Listed below are 10 crystals that contain oxygen with their mean nearest-neighbour distance and c-axis lattice thermal conductivity at 300 K, all calculated with PET-OMat-S using UPET 0.3.1.

| crystal | structure | mean nearest-neighbour distance (Å) | c-axis lattice thermal conductivity at 300 K (W/(m K)) |
|---|---|---|---|
| YBi2ClO4 | P4/mmm | 2.415 | 0.7 |
| Mg2ZnCdO4 | R-3m | 2.177 | 4.0 |
| CdSnO3 | R-3 | 2.119 | 4.8 |
| KScO2 | R-3m | 2.311 | 5.2 |
| LiPbBO4 | I-4 | 1.646 | 6.3 |
| LiGaO2 | I4_1/amd | 1.990 | 8.2 |
| MgSiO3 | R3c | 1.822 | 15.4 |
| SiGeO4 | P-42_1m | 1.802 | 32.8 |
| BAsO4 | I-4 | 1.521 | 40.6 |
| B6O | R-3m | 1.583 | 188.0 |

A larger mean nearest-neighbour distance mostly goes with a lower c-axis lattice thermal conductivity at 300 K in this table. The tendency does not hold for MgSiO3 and LiPbBO4. Although MgSiO3 has a larger mean nearest-neighbour distance, 1.822 Å against 1.646 Å, its c-axis lattice thermal conductivity at 300 K of 15.4 W/(m K) is higher than the 6.3 W/(m K) of LiPbBO4. For the 3 crystals that contain boron, the mean c-axis lattice thermal conductivity at 300 K is 78.3 W/(m K), against 10.2 W/(m K) for the rest. Of all entries, B6O has the highest c-axis lattice thermal conductivity at 300 K (188.0 W/(m K)) and YBi2ClO4 the lowest c-axis lattice thermal conductivity at 300 K (0.7 W/(m K)).